## Crystals of space group P4/mmm: density, effective hole mass and effective electron mass

The table lists the density, effective hole mass and effective electron mass of 8 crystals of space group P4/mmm, all calculated with PBE in the unnamed code.

| crystal | density (g/cm³) | hole mass (mₑ) | electron mass (mₑ) |
|---|---|---|---|
| Ca3PbF8 | 4.444 | 3.1 | 1.391 |
| ZrHfO4 | 8.322 | 0.7 | 0.893 |
| La2YSc3O9 | 5.376 | 0.7 | 0.789 |
| YScAl2O6 | 4.732 | 0.7 | 0.718 |
| LaYSc2O6 | 5.206 | 0.7 | 0.656 |
| CsLiCdF4 | 3.725 | 1.6 | 0.582 |
| CaZr2SnS6 | 3.580 | 0.7 | 0.250 |
| K2SnPbCl6 | 2.850 | 0.2 | 0.244 |

The effective electron mass and the density tend to rise together: crystals with a larger effective electron mass mostly show a higher density. Compare Ca3PbF8 and La2YSc3O9. Although the effective electron mass of Ca3PbF8 is larger (1.391 mₑ against 0.789 mₑ), its density (4.444 g/cm³) is lower than the 5.376 g/cm³ of La2YSc3O9.